## Substitution energy and change in volume per atom for a set of point defects in crystals that contain tin

For 6 point defects in crystals that contain tin, we calculated the substitution energy and change in volume per atom with PET-OMat-S, using UPET, and collect the results in the following table.

```
crystal	crystal structure	defect	substitution energy (eV)	change in volume (%)
NaSnN	P6_3mc	Sb-doped, cell of 24 atoms	0.6	0.39
AgSnSe2	R-3m	Cl-doped, cell of 28 atoms	-0.8	1.02
SnS2	I4_1/amd	Be-doped, cell of 24 atoms	1.4	1.98
BaSnO3	cubic perovskite	Nb-doped, cell of 40 atoms	-3.9	0.07
BeCdSn2P4	I-4	In-doped, cell of 32 atoms	0.2	0.02
Si2GeSnC2	P3m1	Bi-doped, cell of 24 atoms	2.0	5.70
```

Among the crystals in the table, Bi-doped Si2GeSnC2 has the highest substitution energy (2.0 eV) and Nb-doped BaSnO3 has the lowest substitution energy (-3.9 eV). In most cases, a higher substitution energy goes together with a larger change in volume per atom. The trend does not hold for Sb-doped NaSnN and Cl-doped AgSnSe2. Although Sb-doped NaSnN has the higher substitution energy of the two (0.6 eV against -0.8 eV), its change in volume per atom is smaller than that of Cl-doped AgSnSe2 (0.39 % against 1.02 %).